Computed net spin moment per atom, formation energy and volume per atom for crystals that contain manganese

Using PBE in VASP, we calculated the net spin moment per atom, formation energy and volume per atom of 15 crystals that contain manganese, and the results are listed below. For mean atomic mass, the formula is all that is needed, so this column is not a calculated property.

```
crystal              net moment per atom (μB)  formation energy (eV/atom)  mean atomic mass (u)  volume per atom (Å³)
Mn3FeC3 (Cmcm)                           1.05                       0.390                 36.67                   8.4
MnNi4PC2 (I4/mcm)                        0.35                       0.112                 43.09                   9.6
MnSnAs (Fddd)                            0.82                       0.040                 82.86                  18.1
MnSnSb (Fddd)                            0.89                       0.039                 98.47                  20.6
NaMnSb4 (Pnma)                           0.47                      -0.036                 94.16                  28.1
Hf3Mn2Cr (Fd-3m)                         0.14                      -0.146                116.22                  16.5
Ta4Mn5Cr3 (P-6m2)                        0.39                      -0.174                 96.21                  13.5
CaMn2Ga3 (Cmcm)                          0.00                      -0.197                 59.85                  18.2
ZrTiMn4 (P-3m1)                          0.34                      -0.208                 59.81                  13.5
Mn3Al9P (P6_3/mmc)                       0.12                      -0.263                 33.74                  14.0
Mn3Pt3Rh6B5 (P-62m)                      0.79                      -0.303                 83.62                  12.3
Ca2MnSi2Ge (Fddd)                        0.58                      -0.331                 43.98                  21.5
BaMnSb (Pnma)                            1.33                      -0.345                104.68                  28.6
LaMn9Si4 (I4/mcm)                        0.47                      -0.374                 53.26                  13.0
Ca2Mn6As5 (I4/mmm)                       0.98                      -0.408                 60.34                  17.1
```

There is no obvious link between net spin moment per atom and mean atomic mass among these crystals.